### Table of density, effective hole mass and lattice parameter a for crystals of space group P-3m1 that contain sulfur

For 6 crystals of space group P-3m1 that contain sulfur, I ran r2SCAN+rVV10 calculations in the unnamed plane-wave code and collected the density, effective hole mass and lattice parameter a in the table below. The mean atomic mass column needs no calculation, since it is fixed by the formula.

```
crystal    density (g/cm³)  hole mass (mₑ)  mean atomic mass (u)  a (Å)
HgSnPb4S6            7.465            0.28                 111.7   4.14
ZrHf3S8              5.433            0.77                  73.6   3.64
PtSnS4               5.837            0.98                  73.7   3.60
HfSeS                6.743            0.28                  96.5   3.69
Hf3TiS8              5.372            0.86                  70.0   3.58
Hf3SnS8              5.588            0.89                  75.9   3.64
```

There is a tendency for the effective hole mass to be smaller where the lattice parameter a is larger. PtSnS4 has a larger lattice parameter a than Hf3TiS8 (3.60 Å vs. 3.58 Å), yet the effective hole mass of PtSnS4 is larger: 0.98 mₑ vs. 0.86 mₑ.